Surface energy, mean nearest-neighbour distance and band gap for a set of films with (110) faces that contain oxygen

Below are surface energy, mean nearest-neighbour distance and band gap of 15 films with (110) faces that contain oxygen, calculated with PBE using Quantum ESPRESSO.

```
crystal        crystal structure    film  surface energy (J/m²)  mean nearest-neighbour distance (Å)  band gap (eV)
CdO(110)               rock salt   5.1 Å                  1.213                                2.331          0.000
V2Mn2O7(110)                C2/m  15.3 Å                  0.421                                1.795          0.503
NaAgO(110)          half-Heusler   4.0 Å                  0.268                                2.130          0.724
SnPbO2(110)                 Imma   5.9 Å                  0.371                                2.185          1.224
Ga2O3(110)                  C2/m  12.0 Å                  1.334                                1.858          1.848
Cd2As2O7(110)               C2/m   5.6 Å                  0.457                                1.823          1.914
MgO(110)               rock salt   6.0 Å                  2.110                                2.011          1.962
V2Cd2O7(110)                C2/m   5.5 Å                  0.370                                1.810          2.526
CaV2O6(110)                 C2/m   3.5 Å                  0.335                                1.762          2.607
ZnBeO2(110)                I-42d   9.1 Å                  1.026                                1.700          2.661
NbBO4(110)              I4_1/amd   6.7 Å                  1.216                                1.579          2.694
Ta2O5(110)                  Cmmm   3.7 Å                  0.538                                1.897          2.874
TaAlO4(110)               I4_1md   9.2 Å                  1.000                                1.882          3.074
ZrO2(110)               I4_1/amd   5.7 Å                  1.284                                1.973          3.921
CaSeO3(110)                 Pnma   5.2 Å                  0.273                                1.824          4.564
```

At the top of the range in surface energy stands MgO(110) with 2.110 J/m². At the bottom stands NaAgO(110) with 0.268 J/m². Across these crystals, knowing the surface energy says little about the mean nearest-neighbour distance.

CdO(110) and NbBO4(110) match closely in surface energy (1.213 J/m², 1.216 J/m²) and still differ clearly in mean nearest-neighbour distance (2.331 Å, 1.579 Å). A mean surface energy of 0.375 J/m² holds for the 3 crystals that contain vanadium, against 0.924 J/m² for the rest.